Hafnium vacancies: defect formation energy and maximum shift of a host atom

The following table gives the defect formation energy and maximum shift of a host atom for 12 hafnium vacancies. The values are results of SevenNet-0 calculations run in SevenNet 0.13.0.

```
crystal	crystal structure	defect	defect formation energy (eV)	max. shift of a host atom (Å)
HfS2	–	Hf vacancy, sheet, cell of 35 atoms	8.0	0.10
ZrHfO4	I4_1/a	Hf vacancy, cell of 23 atoms	15.8	0.40
Hf2AlPt2Sb	I-42d	Hf vacancy, cell of 23 atoms	2.3	0.11
Hf3Al4C6	R-3m	Hf vacancy (site 1 of 2), cell of 51 atoms	7.2	0.20
HfTeS	–	Hf vacancy, sheet, cell of 35 atoms	3.4	0.14
HfTiTe4	–	Hf vacancy, sheet, cell of 35 atoms	2.9	0.25
HfAl3	I4/mmm	Hf vacancy, cell of 31 atoms	0.6	0.14
Hf3TiO8	I-42m	Hf vacancy (8-fold site), cell of 23 atoms	16.0	0.47
HfO2	P4_2/mnm	Hf vacancy, cell of 23 atoms	5.9	0.20
Hf2Ta3NbC6	Pm	Hf vacancy (site 2 of 2), cell of 23 atoms	5.1	0.07
HfSiO4	F-43m	Hf vacancy, cell of 23 atoms	18.2	0.65
ZrHf3O8	Pmm2	Hf vacancy (site 1 of 2), cell of 23 atoms	15.6	0.53
```

The crystals the Hf vacancy in HfSiO4 and the Hf vacancy in Hf2Ta3NbC6 mark the two ends of the range in maximum shift of a host atom, with 0.65 Å and 0.07 Å, respectively. The maximum shift of a host atom and the defect formation energy show a broad tendency to go together. Crystals with a larger maximum shift of a host atom mostly also have a higher defect formation energy. A counterexample is provided by the Hf vacancy in HfTiTe4 and the Hf vacancy in HfS2. The former has the larger maximum shift of a host atom, 0.25 Å as opposed to 0.10 Å, but the lower defect formation energy, 2.9 eV as opposed to 8.0 eV. Separating out the 5 crystals that contain oxygen gives a mean maximum shift of a host atom of 0.45 Å for this subset and 0.14 Å for the others.